Calculations with PBEsol, run in SIESTA, supply the gap between filled and empty levels and defect formation energy of the 8 tellurium vacancies in crystals that contain tellurium in the table.

| crystal | crystal structure | defect | gap between filled and empty levels (eV) | defect formation energy (eV) |
|---|---|---|---|---|
| Ge2BiSbTe5 | Cm | Te vacancy (site 4 of 5), cell of 35 atoms | 0.0 | 1.5 |
| MgCdTe2 | P3m1 | Te vacancy (next to 3 Cd and 1 Mg), cell of 35 atoms | 1.4 | 2.9 |
| SnPbTeSe | R3m | Te vacancy, cell of 27 atoms | 0.0 | 1.7 |
| K4SnTe4 | P-43m | Te vacancy, cell of 35 atoms | 0.5 | 0.7 |
| Cd3TeSe2 | P3m1 | Te vacancy (site 2 of 2), cell of 35 atoms | 0.5 | 2.2 |
| ZnCdTe2 | P3m1 | Te vacancy (next to 1 Cd and 3 Zn), cell of 35 atoms | 1.2 | 2.6 |
| CsGaTe2 | C2/c | Te vacancy (site 5 of 5), cell of 31 atoms | 1.1 | 2.2 |
| MnBi2Te4 | – | Te vacancy (next to 3 Bi), sheet, cell of 27 atoms | 0.1 | 1.3 |

The 3 crystals that contain cadmium have a mean gap between filled and empty levels of 1.0 eV, the others one of 0.3 eV. The table shows a tendency for the defect formation energy to increase along with the gap between filled and empty levels. The Te vacancy in K4SnTe4 and the Te vacancy in SnPbTeSe run against this trend: the Te vacancy in K4SnTe4 has the larger gap between filled and empty levels (0.5 eV against 0.0 eV), yet its defect formation energy is lower, 0.7 eV against 1.7 eV.